For 8 crystals with the spinel structure, the band gaps were computed with FLEUR using LDA (VWN). The values are collected in the table below. Relaxation of the crystal structures had been carried out with PBEsol before the present calculations. Strictly speaking, the mean atomic mass is not an outcome of the calculations but a consequence of the composition given by the formula.

| crystal | mean atomic mass (u) | band gap (eV) |
|---|---|---|
| CdAl2O4 | 33 | 2.72 |
| ZnAl2S4 | 35 | 2.30 |
| ZnGa2O4 | 38 | 2.51 |
| Cr2NiS4 | 42 | 0.00 |
| MgRh2O4 | 42 | 1.01 |
| Co2NiS4 | 44 | 0.00 |
| ZnIn2S4 | 60 | 1.12 |
| Cr2CdSe4 | 76 | 0.00 |

The table shows a general tendency for the mean atomic mass to decrease with increasing band gap, even if individual crystals depart from it. A comparison of ZnIn2S4 with Cr2NiS4 runs the other way. With 1.12 eV against 0.00 eV, the band gap of ZnIn2S4 is larger, while its mean atomic mass, 60 u against 42 u, is higher. Averaged over the 3 crystals that contain oxygen, the band gap is 2.08 eV, whereas the others average 0.68 eV. Calculations with LDA (VWN) tend to give band gaps smaller than the measured ones.